### Change in volume per atom and distance to the site's neighbours in point defects in crystals that contain cadmium, calculated values

The table lists 19 point defects in crystals that contain cadmium. For each crystal it gives the change in volume per atom and distance to the site's neighbours. All values were calculated with MACE-MPA-0 in MACE.

\begin{tabular}{lrrrr}
\hline
crystal & crystal structure & defect & change in volume (\%) & mean distance to neighbours (Å) \\
\hline
CdGeP2 & I-42d & N-doped, cell of 32 atoms & -3.152 & 2.157 \\
MgCdSn2O6 & R3 & In-doped, cell of 40 atoms & 0.817 & 2.201 \\
CdO & wurtzite & 5.56\% Ag, −1\% biaxial strain in the (0001) plane & 0.114 & 2.265 \\
Cd2SeS & P3m1 & 6.25\% Ga & -1.022 & 2.389 \\
Cd2HgS3 & P3m1 & In-doped, cell of 24 atoms & -0.182 & 2.524 \\
Cd8Te3SeS4 & P3m1 & 12.5\% P & -0.017 & 2.528 \\
CdAs2 & I4\_122 & Ag-doped, cell of 24 atoms & -0.480 & 2.713 \\
BeCd2HgSe4 & Pmm2 & Bi-doped, cell of 32 atoms & 1.815 & 2.736 \\
ZnCdTe2 & P3m1 & 11.1\% Mn, +2\% biaxial strain in the (0001) plane & 0.184 & 2.799 \\
Cd3Hg2Te5 & R3m & Sb-doped, cell of 30 atoms & -0.204 & 2.821 \\
MgCd3S4 & P-43m & Br-doped, cell of 32 atoms & 1.446 & 2.870 \\
CdS & wurtzite & 25\% Br & 8.000 & 2.906 \\
SrInCdSb2 & P3m1 & 16.7\% Sn & -1.631 & 2.945 \\
ThCd2 & P6/mmm & 8.33\% In & 0.312 & 2.952 \\
CdTe & zinc blende & Na-doped, cell of 32 atoms & 0.811 & 3.012 \\
Ga4CdSb4Se & R3m & I-doped, cell of 40 atoms & 1.382 & 3.022 \\
BaCaCd4Sb4 & P2/m & 25\% Ga & -1.426 & 3.113 \\
SrCd2As2 & P-3m1 & La-doped, +1.2\% biaxial strain in the (0001) plane, cell of 30 atoms & -1.145 & 3.121 \\
MgCd & P3m1 & 8.33\% In, +1.5\% biaxial strain in the (0001) plane & 0.426 & 3.203 \\
\hline
\end{tabular}

In this table, the change in volume per atom and the distance to the site's neighbours show no clear relation. Compare In-doped MgCdSn2O6 with Na-doped CdTe. Their changes in volume per atom are close, 0.817 % and 0.811 %. Their distances to the site's neighbours are not, 2.201 Å and 3.012 Å. Of all crystals here, CdS with 25% Br has the largest change in volume per atom. Its value is 8.000 %. The smallest change in volume per atom is that of N-doped CdGeP2, at −3.152 %.